Given below are maximum atomic spin moment and change in volume per atom of 17 point defects in crystals that contain oxygen, as calculated with r2SCAN+rVV10 using VASP 6.6.1.

| crystal | crystal structure | defect | max. spin moment of an atom (μB) | change in volume (%) |
|---|---|---|---|---|
| BaO2 | I4/mmm | 10% Cl | 0.6 | 11.16 |
| Fe2TeO6 | P4_2/mnm | 8.33% P | 4.1 | 10.29 |
| Ba2TaAlO6 | P4/mmm | Pb-doped, cell of 40 atoms | 0.2 | 7.19 |
| CeO2 | fluorite | P-doped, cell of 24 atoms | 0.3 | 5.24 |
| LiAlO2 | R-3m | Cd-doped, cell of 64 atoms | 0.3 | 5.07 |
| Sc2Ti2O7 | C2/m | 25% Pb | 0.2 | 3.39 |
| CaSb2O6 | P-31m | 16.7% N | 0.6 | 2.06 |
| Gd2SO2 | P-3m1 | 8.33% N | 6.8 | 0.52 |
| NiIClO8 | R3 | N-doped, cell of 33 atoms | 1.7 | 0.42 |
| NiH2O2 | P-3m1 | Cu-doped, cell of 45 atoms | 1.7 | 0.11 |
| Bi2SeO5 | Aem2 | Ge-doped, cell of 32 atoms | 0.4 | -0.61 |
| SrZrO3 | Pnma | 25% Na | 0.1 | -0.66 |
| PbC2O4 | P-1 | N-doped, cell of 28 atoms | 0.3 | -0.66 |
| PbO | P4/nmm | In-doped, cell of 32 atoms | 0.3 | -0.89 |
| SrBi2O4 | C2/m | Cd-doped, cell of 28 atoms | 0.5 | -1.05 |
| MoO3 | Pnma | 12.5% Mn | 1.0 | -1.51 |
| HgO | P3_221 | 16.7% Co | 2.6 | -6.70 |

The largest maximum atomic spin moment is found for Gd2SO2 with 8.33% N (6.8 μB), the smallest for SrZrO3 with 25% Na (0.1 μB). Knowing the change in volume per atom of a crystal here says little about its maximum atomic spin moment.